## Net spin moment per atom, mean nearest-neighbour distance and density calculated for crystals of space group Cm

Calculated values of net spin moment per atom, mean nearest-neighbour distance and density are given below for 15 crystals of space group Cm. All were obtained with PBE using VASP.

| crystal | net moment per atom (μB) | mean nearest-neighbour distance (Å) | density (g/cm³) |
|---|---|---|---|
| NiAuPdPt | 0.30 | 2.68 | 15.3 |
| Fe2Co3Ni | 1.83 | 2.40 | 8.5 |
| TiCrCN | 0.00 | 2.08 | 5.6 |
| FeCoB | 1.01 | 2.11 | 7.8 |
| Co5Cu | 1.35 | 2.46 | 9.0 |
| MnCoSO | 0.00 | 2.01 | 4.9 |
| ZnCuSn2O6 | 0.10 | 2.00 | 5.6 |
| FeCo2Pt | 1.61 | 2.54 | 12.2 |
| Fe2CoNi2 | 1.63 | 2.48 | 8.5 |
| MnSnSbAsO8 | 0.41 | 1.85 | 4.9 |
| NaLiVO2 | 0.00 | 2.08 | 3.0 |
| CoNi4Cu | 0.68 | 2.47 | 8.9 |
| Zn2CdNiO4 | 0.25 | 2.01 | 5.7 |
| Hf2TiVO8 | 0.08 | 1.90 | 6.0 |
| MnFe2CoB2 | 0.89 | 2.13 | 7.7 |

When the 5 crystals that contain iron are taken separately, their mean net spin moment per atom is 1.39 μB, against 0.32 μB for all others. Where the net spin moment per atom is larger, the density is, as a rule, higher too. This tendency is not followed by Fe2Co3Ni and NiAuPdPt. Although Fe2Co3Ni has the larger net spin moment per atom (1.83 μB against 0.30 μB), its density is lower (8.5 g/cm³ against 15.3 g/cm³).

Slightly too low densities are usually obtained with PBE, since its volumes are slightly larger than measured.